### Table of mean nearest-neighbour distance and band gap: single layers that contain selenium

Calculated with PBE in GPAW, the mean nearest-neighbour distance and band gap of 9 single layers that contain selenium are listed here.

| crystal | mean nearest-neighbour distance (Å) | band gap (eV) |
|---|---|---|
| ZrSn2Se5S | 2.680 | 0.3 |
| Al3GaSe2S2 | 2.396 | 2.0 |
| Sc3BiSe2S4 | 2.596 | 1.7 |
| Sn2TeSe3 | 2.779 | 0.0 |
| Ga3TeSeS | 2.460 | 1.7 |
| Al4TeSeS2 | 2.399 | 1.5 |
| Ti2WTe3Se3 | 2.615 | 0.0 |
| VSn2Se5S | 2.519 | 0.0 |
| HfTiSe4 | 2.605 | 0.0 |

Crystals with a larger band gap mostly have a smaller mean nearest-neighbour distance. The tendency fails for ZrSn2Se5S and VSn2Se5S: band gap 0.3 eV against 0.0 eV, mean nearest-neighbour distance 2.680 Å against 2.519 Å. The crystal with the larger band gap, ZrSn2Se5S, has the larger mean nearest-neighbour distance.